The table lists 12 films with (110) faces with their ionisation energy, minimum direct gap, surface energy and electron affinity. All values were calculated with PBE+D3(BJ) in CP2K 2026.2.

| crystal | crystal structure | film | ionisation energy (eV) | minimum direct gap (eV) | surface energy (J/m²) | electron affinity (eV) |
|---|---|---|---|---|---|---|
| SiO2(110) | rutile | 8.9 Å | 7.86 | 3.4 | 1.75 | 4.4 |
| AlAs(110) | zinc blende | 16.2 Å | 5.20 | 1.7 | 0.98 | 4.2 |
| LiGaO2(110) | P4/mmm | 6.4 Å | 5.66 | 0.9 | 0.89 | 5.2 |
| InP(110) | zinc blende | 10.5 Å | 5.27 | 1.1 | 0.82 | 4.2 |
| CaHF(110) | half-Heusler | 11.5 Å | 4.98 | 4.6 | 0.77 | 0.6 |
| InAs(110) | zinc blende | 12.9 Å | 4.85 | 0.5 | 0.65 | 4.3 |
| KF(110) | rock salt | 5.6 Å | 5.40 | 4.3 | 0.58 | 1.1 |
| LiCl(110) | rock salt | 3.6 Å | 7.09 | 5.2 | 0.48 | 1.9 |
| ZnCdTe2(110) | I-42d | 11.1 Å | 5.18 | 1.6 | 0.41 | 3.6 |
| CuI(110) | zinc blende | 10.6 Å | 4.67 | 1.6 | 0.30 | 3.1 |
| Hg2TeSe(110) | Pmc2_1 | 3.9 Å | 5.18 | 1.0 | 0.23 | 4.2 |
| RbKIBr(110) | P4/mmm | 14.1 Å | 5.76 | 4.1 | 0.18 | 1.7 |

Compare the electron affinity with the minimum direct gap. In most cases the crystal whose electron affinity is larger has the smaller minimum direct gap. SiO2(110) is an exception. Its electron affinity is larger than that of InP(110) (4.4 eV against 4.2 eV). Yet its minimum direct gap is larger: 3.4 eV against 1.1 eV. The largest minimum direct gap belongs to LiCl(110), with 5.2 eV. The smallest minimum direct gap belongs to InAs(110), with 0.5 eV.